## Crystals that contain gallium: minimum optical phonon frequency, maximum zone-centre phonon frequency without LO shift and band gap

CP2K calculations with PBE+D4 give the minimum optical phonon frequency, maximum zone-centre phonon frequency without LO shift and band gap listed here for 8 crystals that contain gallium.

```
crystal	structure	min. optical phonon at Γ (cm⁻¹)	max. phonon at Γ, no LO shift (cm⁻¹)	band gap (eV)
GaBPN	P3m1	179	879.0	0.6
GaBAsN	P3m1	141	870.1	0.0
GaSe	P-6m2	90	334.9	0.8
GaTlP2	R3m	46	349.6	0.0
GaInSe2	P6_3mc	-65	250.3	0.4
GaIn2As3	I-4m2	-79	237.5	0.0
GaAlAs2	P-4m2	-89	374.3	1.1
GaBAsN	P-6m2	-133	915.9	0.0
```

No clear trend links the band gap to the minimum optical phonon frequency in these crystals.

Imaginary phonon frequencies appear in the table with a minus sign. Their presence means the structure cannot be stable in this form. Some of these crystals exist only on paper. Calculations like these do not tell whether all of them can be made.